### Minimum optical phonon frequency and bulk modulus of crystals that contain sulfur, calculated values

Below are 10 crystals that contain sulfur with their minimum optical phonon frequency and bulk modulus. The values were calculated with PET-OMat-S, using UPET.

| crystal | min. optical phonon at Γ (cm⁻¹) | bulk modulus (GPa) |
|---|---|---|
| InCuTeS (I2_12_12_1) | 55.0 | 51.51 |
| Mn2NiSeS2 (P3m1) | 74.3 | 58.41 |
| ZnCuS2 (C2/m) | −39.5 | 62.54 |
| YTiS3 (cubic perovskite) | −136.6 | 93.08 |
| TiRuS4 (Cmmm) | 27.9 | 94.09 |
| Mg3Zn5SeS7 (P3m1) | 26.2 | 60.82 |
| Zn3CdTe3S (Pm) | 33.4 | 44.19 |
| Zn4HgS5 (R3m) | 31.1 | 64.20 |
| PrAlSO2 (P4/mmm) | −204.4 | 139.79 |
| Li2VS2 (P-4m2) | 159.7 | 34.91 |

In most cases, the crystal with the higher minimum optical phonon frequency has the lower bulk modulus. Not every pair follows the tendency. Mn2NiSeS2 has a higher minimum optical phonon frequency than Zn3CdTe3S (74.3 cm⁻¹ against 33.4 cm⁻¹), yet its bulk modulus of 58.41 GPa is higher than the 44.19 GPa of Zn3CdTe3S. One point on the phonon frequencies: the negative values are imaginary frequencies, which means this form of the structure is not stable.